## Crystals of the Cu3Au type: volume per atom and shear modulus

The table lists the volume per atom and shear modulus of 15 crystals of the Cu3Au type, calculated with SevenNet-0 in SevenNet.

```
crystal  volume per atom (Å³)  shear modulus (GPa)
HfAg3                  18.612                   28
FeCo3                  11.198                   47
MnPd3                  15.220                   37
PdPt3                  15.637                   49
NiPd3                  14.395                   58
GaFe3                  12.237                   59
FeNi3                  11.040                   55
Co3Pd                  12.104                   56
Pd3Pt                  15.492                   46
ScIn3                  23.408                    7
ThSn3                  26.956                   11
FePd3                  14.818                   48
ScPd3                  16.175                   40
FePt3                  14.622                   56
Co3Au                  12.773                   61
```

The volume per atom ranges from 11.040 Å³ for FeNi3 to 26.956 Å³ for ThSn3. The shear modulus and the volume per atom broadly move in opposite directions: where the shear modulus is higher, the volume per atom is mostly smaller. One counterexample is FePt3, whose shear modulus of 56 GPa is higher than that of FeCo3 (47 GPa), although its volume per atom, 14.622 Å³, is larger than the 11.198 Å³ of FeCo3. Co3Au is another exception: it has the higher shear modulus (61 GPa against 55 GPa for FeNi3), yet its volume per atom is larger, at 12.773 Å³ compared with 11.040 Å³. A mean volume per atom of 12.025 Å³ is found for the 3 crystals that contain cobalt, against 16.551 Å³ for all other entries. No steady trend in volume per atom appears in FeNi3 11.040 Å³, FePd3 14.818 Å³, FePt3 14.622 Å³, even though only one element moves down its group.